Results for crystals of space group Cm, band gaps

For 8 crystals of space group Cm, I calculated band gaps with PW91 in VASP, and the table collects them. Structures came from an earlier relaxation with PBEsol. Keep in mind that the mean atomic mass is simply worked out from the formula.

| crystal | mean atomic mass (u) | band gap (eV) |
|---|---|---|
| In8Ag6BiSb | 119 | 0.0 |
| PtGe4Te3Se2 | 103 | 0.0 |
| Ge2BiSb3Te4Se4 | 110 | 0.0 |
| AlIn4Sb2As3 | 95 | 0.0 |
| AlGaInP3 | 51 | 1.4 |
| Al3Ga2InP6 | 43 | 1.5 |
| NbVO5 | 32 | 1.7 |
| ScAl4InN6 | 29 | 2.9 |

By and large, the band gap is smaller for crystals whose mean atomic mass is higher. The 3 crystals that contain antimony have a mean band gap of 0.0 eV, the others one of 1.5 eV.